For this table we took 6 crystals of space group Amm2 and ran PBE calculations in GPAW to get their mean nearest-neighbour distance, density of states near the Fermi level and density. Mean atomic mass was taken straight from the formula rather than from the calculations.

\begin{tabular}{lrrrr}
\hline
crystal & mean nearest-neighbour distance (Å) & DOS within 0.2 eV of the Fermi level (states/eV per atom) & density (g/cm³) & mean atomic mass (u) \\
\hline
Ta3Nb3Al4 & 2.606 & 0.366 & 9.00 & 92.9 \\
Ta2WMo3 & 2.733 & 0.515 & 13.94 & 138.9 \\
CsB2C6 & 1.661 & 0.233 & 2.67 & 25.2 \\
Ni2Cu3AgSn2 & 2.644 & 0.460 & 9.17 & 81.7 \\
Al3B5C & 1.914 & 0.171 & 3.12 & 16.3 \\
TaMo2CN2 & 2.200 & 0.376 & 10.89 & 68.8 \\
\hline
\end{tabular}

There was a rough trend: a higher density of states near the Fermi level tended to come with a higher density. Take CsB2C6 and Al3B5C. CsB2C6 had a higher density of states near the Fermi level (0.233 states/eV per atom vs. 0.171 states/eV per atom) but a lower density (2.67 g/cm³ vs. 3.12 g/cm³), which went against the trend. Ta2WMo3 stood out with the highest density of the set, 13.94 g/cm³, and CsB2C6 with the lowest density, 2.67 g/cm³. Among the 3 crystals that contain tantalum, the average density was 11.28 g/cm³, against 4.99 g/cm³ among all the others.